### Formation energy and bulk modulus for a set of crystals that contain germanium

For 12 crystals that contain germanium, the formation energy and bulk modulus were calculated with MACE-MPA-0, using MACE, and are collected in the table below.

| crystal | formation energy (eV/atom) | bulk modulus (GPa) |
|---|---|---|
| Na3AgGe2S6 (P1) | -0.6826 | 30.44 |
| Si3GeC2S2O2 (P1) | -0.7108 | 44.33 |
| SrGe6N8 (Imm2) | -0.2256 | 82.46 |
| CoNi2SiGe5 (Imm2) | -0.1954 | 125.67 |
| Si3GeSnC3 (Pmm2) | 0.2029 | 136.36 |
| SiGeSn4N8 (Pm) | -0.0169 | 139.44 |
| Ni7IrSi6Ge2 (Pm) | -0.4726 | 158.75 |
| TiNbSi2Ge2 (F222) | -0.4718 | 171.93 |
| Pt2SiGe (P4mm) | -0.4722 | 178.60 |
| ZrSi3Ge2N8 (C2/m) | -0.4943 | 220.62 |
| Ni2Ru5Si2Ge2 (P3m1) | -0.2349 | 221.00 |
| Ru4SiGe (Pmn2_1) | -0.2420 | 290.20 |

Sorting the crystals by formation energy leaves the bulk modulus without any clear order, so the two appear unrelated in this set. The formation energy ranges from -0.7108 eV/atom for Si3GeC2S2O2 to 0.2029 eV/atom for Si3GeSnC3. The calculations say nothing about whether all of these crystals can be made. Some of them have so far only been described on paper.